The table lists the density, lattice parameter a, minimum direct gap and formation energy of 6 crystals of space group P2_1/c that contain arsenic. We calculate all values with PBEsol in GPAW 26.7.0.

```
crystal,density (g/cm³),a (Å),minimum direct gap (eV),formation energy (eV/atom)
BaGa2As2,5.594,7.4492,1.26,-0.6518
CaGa2As2,4.910,7.0698,1.12,-0.5569
BiAsO4,7.157,6.7536,3.37,-1.3269
RhAs2,8.108,6.0646,0.46,-0.5242
IrAs2,10.859,6.0641,1.03,-0.4857
CoAs2,7.658,5.8586,0.27,-0.3868
```

A higher formation energy mostly goes with a smaller lattice parameter a in this set. One exception is BaGa2As2: its formation energy is higher than that of BiAsO4 (-0.6518 eV/atom against -1.3269 eV/atom), yet its lattice parameter a is larger (7.4492 Å against 6.7536 Å). Along the series CoAs2 5.8586 Å, RhAs2 6.0646 Å, IrAs2 6.0641 Å, only one element changes, moving down a group, but the lattice parameter a neither rises nor falls throughout.